This table gathers calculated values of the mean nearest-neighbour distance and effective electron mass for 8 single layers. All of them come from PBE calculations run in VASP.

```
crystal	mean nearest-neighbour distance (Å)	electron mass (mₑ)
Ge2TeSe	2.612	0.1
Sn3Se5S	2.684	0.3
CdCl2	2.676	0.5
YInSe2Cl2	2.595	0.5
Mo4Te4Se3S	2.568	0.7
TiSn2S6	2.516	0.8
PdPtTeSe2S	2.395	1.0
MnCl2	2.551	1.5
```

Among all entries, Sn3Se5S shows the largest mean nearest-neighbour distance and PdPtTeSe2S the smallest mean nearest-neighbour distance, with values of 2.684 Å and 2.395 Å respectively. As a broad tendency, the crystals with a larger mean nearest-neighbour distance are the ones with a smaller effective electron mass, though not in every case. Not every pair fits the tendency. The mean nearest-neighbour distance of Sn3Se5S (2.684 Å) is larger than that of Ge2TeSe (2.612 Å), but the effective electron mass of Sn3Se5S, 0.3 mₑ, is larger than the 0.1 mₑ found for Ge2TeSe.